## Table of shear modulus, static permittivity and elastic constant C13 for crystals of space group R-3

The table below gives the shear modulus, static permittivity and elastic constant C13 of 6 crystals of space group R-3, calculated with PBEsol in VASP.

| crystal | shear modulus (GPa) | static relative permittivity | C13 (GPa) |
|---|---|---|---|
| NaSbO3 | 37.41 | 8 | 26.9 |
| LiNbO3 | 39.93 | 22 | 20.9 |
| Na2WSnO6 | 57.98 | 33 | 89.5 |
| ZnSiO3 | 68.85 | 13 | 99.8 |
| YAlO3 | 70.22 | 15 | 104.9 |
| Li2NbBiO6 | 77.20 | 39 | 93.4 |

There is a general tendency for the elastic constant C13 to be higher where the shear modulus is higher. An exception can be seen in LiNbO3, whose shear modulus (39.93 GPa) is higher than that of NaSbO3 (37.41 GPa), while its elastic constant C13 (20.9 GPa) is lower than that of NaSbO3 (26.9 GPa). In the table, YAlO3 has the highest elastic constant C13 and LiNbO3 the lowest elastic constant C13, with values of 104.9 GPa and 20.9 GPa respectively.